**Calculated density of states near the Fermi level, work function, mean nearest-neighbour distance and surface energy for films that contain molybdenum**

The table below lists the density of states near the Fermi level, work function, mean nearest-neighbour distance and surface energy of 10 films that contain molybdenum, all calculated with r2SCAN in the unnamed plane-wave code.

```
crystal       crystal structure    film  DOS within 0.2 eV of the Fermi level (states/eV per atom)  work function (eV)  mean nearest-neighbour distance (Å)  surface energy (J/m²)
TaMoN(110)               P4/nmm   6.5 Å                                                       0.50                3.78                               2.1488                  2.593
Ti2Mo5(001)                C2/m  13.9 Å                                                       0.97                3.79                               2.6172                  3.243
VMoN2(11-20)              P-6m2   6.9 Å                                                       0.55                3.83                               2.0130                  2.634
Ta3WMo2(010)               Amm2   8.0 Å                                                       0.94                3.88                               2.5944                  3.465
NbMo5(100)                 P2/m  11.0 Å                                                       0.81                3.89                               2.6083                  3.291
WMo5(100)                  P2/m  10.8 Å                                                       0.58                3.98                               2.5874                  3.224
Ag2Mo3(100)                C2/m  20.4 Å                                                       0.65                4.02                               2.5577                  2.647
TiMo8(100)               I4/mmm   9.4 Å                                                       0.74                4.11                               2.6095                  3.633
V6Mo(11-20)                 R-3  16.7 Å                                                       1.41                4.16                               2.5034                  3.085
VMoC(100)                 I-4m2   6.2 Å                                                       0.84                4.39                               2.0214                  2.269
```

As a rule, though not a strict one, the crystals with a higher surface energy are also those with a larger mean nearest-neighbour distance. Ta3WMo2(010) does not fit this tendency: its surface energy is higher than that of Ti2Mo5(001) (3.465 J/m² against 3.243 J/m²), yet its mean nearest-neighbour distance is smaller (2.5944 Å against 2.6172 Å). The mean nearest-neighbour distance spans from 2.0130 Å for VMoN2(11-20) up to 2.6172 Å for Ti2Mo5(001). Compare VMoN2(11-20) with Ag2Mo3(100). The surface energy is almost equal (2.634 J/m² against 2.647 J/m²), while the mean nearest-neighbour distance is 2.0130 Å for the one and 2.5577 Å for the other.